Computed longitudinal speed of sound, transverse speed of sound and volume per atom of crystals that contain nickel

Calculated values of the longitudinal speed of sound, transverse speed of sound and volume per atom are reported for 9 crystals that contain nickel. All calculations were performed with LAMMPS at the rigid-ion Morse level.

```
crystal	structure	longitudinal speed of sound (km/s)	transverse speed of sound (km/s)	volume per atom (Å³)
NiO	R-3m	7.180	4.15	9.19
MgNi3O4	Pm-3m	7.530	4.35	9.27
TiZn3NiSiO8	R3m	7.299	3.96	10.00
TiZn2Ni2SiO8	Imm2	7.388	4.01	10.02
Ti2CoNiO6	R3	7.410	3.98	10.49
Mg3NiSi2O8	Pmc2_1	7.668	4.19	10.50
Ti2Mn3NiO8	R-3m	7.068	3.82	11.45
SrNiSi2O6	C2/c	6.750	3.78	11.74
Zr2CoNiO6	R3	6.468	3.28	11.87
```

A broad positive correlation between longitudinal speed of sound and transverse speed of sound is observed, with a higher longitudinal speed of sound mostly going together with a higher transverse speed of sound. One counterexample is found in Ti2CoNiO6, whose longitudinal speed of sound is higher than that of NiO (7.410 km/s against 7.180 km/s) while its transverse speed of sound is lower (3.98 km/s against 4.15 km/s).